### Computed band gap, surface energy and electron affinity, films with (010) faces

I ran r2SCAN calculations in VASP for 8 films with (010) faces and collected their band gap, surface energy and electron affinity in the table below.

| crystal | crystal structure | film | band gap (eV) | surface energy (J/m²) | electron affinity (eV) |
|---|---|---|---|---|---|
| GeSn2N4(010) | P2_1/m | 8.3 Å | 0.388 | 1.80 | 5.481 |
| YCN(010) | C2/m | 3.7 Å | 0.218 | 0.94 | 4.091 |
| Al5GaSb6(010) | Cm | 19.8 Å | 0.926 | 0.67 | 4.061 |
| Zr2HfTiO8(010) | Cmmm | 6.8 Å | 3.870 | 0.77 | 3.776 |
| Cd2Pb3Se5(010) | C2/m | 12.0 Å | 1.265 | 0.20 | 3.536 |
| MgHf2O5(010) | Cmcm | 10.3 Å | 4.030 | 1.94 | 3.368 |
| ZrO2(010) | P2_1/c | 10.4 Å | 2.480 | 2.60 | 1.248 |
| ScOF(010) | P2_1/c | 7.7 Å | 3.147 | 2.22 | 0.831 |

On the whole, the electron affinity is smaller where the band gap is larger. One pair that does not fit is Zr2HfTiO8(010) (band gap 3.870 eV, electron affinity 3.776 eV) and ZrO2(010) (band gap 2.480 eV, electron affinity 1.248 eV). The band gap of Zr2HfTiO8(010) is larger, and still its electron affinity is larger. The 4 crystals that contain oxygen have a mean band gap of 3.382 eV, the others one of 0.699 eV.